Using PET-OMat-S as implemented in UPET 0.3.1, we computed the volume per atom, longitudinal speed of sound, Poisson's ratio and bulk modulus of 8 crystals of space group Amm2 that contain nickel. The table below summarizes these values.

```
crystal      volume per atom (Å³)  longitudinal speed of sound (km/s)  Poisson's ratio  bulk modulus (GPa)
FeCoNi6B4                    8.75                                6.86            0.324                 248
Ni5RhMo2                    12.29                                5.91            0.328                 228
Al3Fe2Ni3                   11.83                                6.24            0.329                 166
TiAl4Ni                     14.70                                7.09            0.245                 111
Zr2NiPt                     18.14                                4.56            0.370                 150
Hf2NiCu                     16.64                                3.97            0.369                 136
Hf2Ni8As3P                  13.00                                5.18            0.335                 177
NiPd3Pt2Si3                 14.01                                4.40            0.416                 176
```

The Poisson's ratio ranges from 0.245 for TiAl4Ni up to 0.416 for NiPd3Pt2Si3. The longitudinal speed of sound and the Poisson's ratio largely run against each other, so a higher longitudinal speed of sound mostly comes with a lower Poisson's ratio. The trend does not hold for Al3Fe2Ni3 and Ni5RhMo2. Although the longitudinal speed of sound of Al3Fe2Ni3, 6.24 km/s, is higher than that of Ni5RhMo2, 5.91 km/s, its Poisson's ratio is higher, at 0.329 against 0.328.